# Table of band gap, density and effective hole mass for crystals of space group Imm2

The table lists band gap, density and effective hole mass for 9 crystals of space group Imm2, calculated with LDA in VASP 6.6.1.

| crystal | band gap (eV) | density (g/cm³) | hole mass (mₑ) |
|---|---|---|---|
| YScAlN3 | 0.40 | 5.0 | 0.42 |
| Sc3AlInN5 | 0.71 | 5.4 | 0.49 |
| Mg2Zn3Te4Se | 1.35 | 5.0 | 0.28 |
| Ta3N5 | 1.31 | 11.4 | 0.48 |
| ScAlGaN3 | 1.53 | 5.4 | 0.51 |
| LaLuAl2O6 | 4.40 | 7.6 | 0.98 |
| Na2Bi2Se3S | 0.54 | 6.2 | 0.12 |
| Al2GaSb2As | 0.47 | 4.6 | 0.12 |
| Cd3TeSeS | 0.39 | 5.7 | 0.13 |

Where the band gap is larger, the effective hole mass is usually larger too. This does not hold for Mg2Zn3Te4Se and Sc3AlInN5. Although Mg2Zn3Te4Se has the larger band gap (1.35 eV against 0.71 eV), its effective hole mass of 0.28 mₑ is smaller than the 0.49 mₑ of Sc3AlInN5. Averaged over the 3 crystals that contain selenium, the effective hole mass is 0.18 mₑ. For the rest it is 0.50 mₑ.

As is usual for LDA, the band gaps here are likely smaller than measured values.